The numbers in this table are calculated, not measured: minimum direct gap and ionisation energy for 6 films that contain silicon, from LDA runs in ABINIT 10.8.3.

| crystal | crystal structure | film | minimum direct gap (eV) | ionisation energy (eV) |
|---|---|---|---|---|
| Si3H(111) | – | 9 Å, H-capped, H at the surface | 1.67 | 5.0 |
| SiC(10-10) | P6_3mc | 5.3 Å, H-capped | 3.08 | 5.3 |
| Si3Br(111) | – | 9 Å, H-capped, Br at the surface | 1.34 | 5.5 |
| Si3Cl(111) | – | 9 Å, H-capped, Cl at the surface | 1.37 | 5.9 |
| Si2GeN4(010) | P2_1/m | 7.4 Å | 0.99 | 6.1 |
| Si3F(111) | – | 9 Å, H-capped, F at the surface | 1.20 | 6.6 |

Roughly speaking, ionisation energy runs against minimum direct gap: a larger minimum direct gap mostly goes with a lower ionisation energy. SiC(10-10) and Si3H(111) don't fit this. The minimum direct gap of SiC(10-10) is larger (3.08 eV vs. 1.67 eV), but its ionisation energy of 5.3 eV is higher than the 5.0 eV of Si3H(111).